For 12 crystals of four elements, the formation energy, volume per atom and minimum optical phonon frequency were calculated with MACE-MPA-0 using MACE 0.3.16, and the results are collected below.

| crystal | formation energy (eV/atom) | volume per atom (Å³) | min. optical phonon at Γ (cm⁻¹) |
|---|---|---|---|
| Al2GaIn3O9 (P-3m1) | -1.792 | 11.01 | -328 |
| Ti2SnPbO6 (Amm2) | -2.443 | 13.29 | 12 |
| LaYMgO4 (Aem2) | -3.305 | 13.42 | -137 |
| SrHfAl2O6 (I-42m) | -3.162 | 10.41 | -222 |
| ZnHgSeS (P3m1) | -0.428 | 25.19 | 37 |
| ZrHfZn2O6 (P4/mmm) | -2.098 | 13.86 | -211 |
| Ti2GaCuO6 (P4/mmm) | -1.873 | 11.43 | -219 |
| BaLa3As3S (P-6m2) | -1.451 | 34.48 | 46 |
| GdYCuO4 (Cmcm) | -2.796 | 12.88 | -133 |
| Sr4Bi2PN (Amm2) | -0.707 | 31.56 | -95 |
| ScInCu2O4 (C2/m) | -1.867 | 13.75 | 81 |
| SrCaZr2O6 (Amm2) | -3.321 | 14.86 | -88 |

Crystals with a higher minimum optical phonon frequency tend to have a larger volume per atom as well. Exceptions exist. One is ScInCu2O4, whose minimum optical phonon frequency of 81 cm⁻¹ is higher than the -95 cm⁻¹ of Sr4Bi2PN, while its volume per atom of 13.75 Å³ is smaller than the 31.56 Å³ of Sr4Bi2PN.

Negative entries in the phonon table denote imaginary frequencies. Such modes indicate that the structure is not stable in this form.